Overview of net spin moment per atom, lattice parameter a and density in crystals of space group P3m1 that contain selenium

The values below are net spin moment per atom, lattice parameter a and density of 10 crystals of space group P3m1 that contain selenium, computed with rev-vdW-DF2 as implemented in VASP. Unlike the other columns, the mean atomic mass comes directly from the formula, not from the calculations.

```
crystal	net moment per atom (μB)	mean atomic mass (u)	a (Å)	density (g/cm³)
NbMoTe2SeS	0.026	92.51	3.4532	6.8
VMo3Te3Se5	0.070	93.04	3.3951	7.0
V3WTe6Se2	0.203	105.02	3.5077	7.3
VW3Se3S5	0.064	83.31	3.2168	7.4
V2Mo2Se7S	0.135	73.22	3.2929	6.1
VPt3Se7S	0.115	101.75	3.7083	8.3
ReWTe2Se2	0.042	130.53	3.4137	9.6
V2Mo2Te5Se3	0.138	97.39	3.4633	7.0
VPt2Te3Se3	0.169	117.87	3.8572	8.5
VPtTe2Se2	0.231	109.86	3.8053	7.8
```

Most crystals with a larger lattice parameter a also show a higher mean atomic mass, although the pattern is not strict. Compare VPt3Se7S and ReWTe2Se2: the lattice parameter a is 3.7083 Å for VPt3Se7S and 3.4137 Å for ReWTe2Se2, yet the mean atomic mass of VPt3Se7S, 101.75 u, is lower than that of ReWTe2Se2, 130.53 u. Of all entries, VPt2Te3Se3 has the largest lattice parameter a, 3.8572 Å, and VW3Se3S5 the smallest, 3.2168 Å.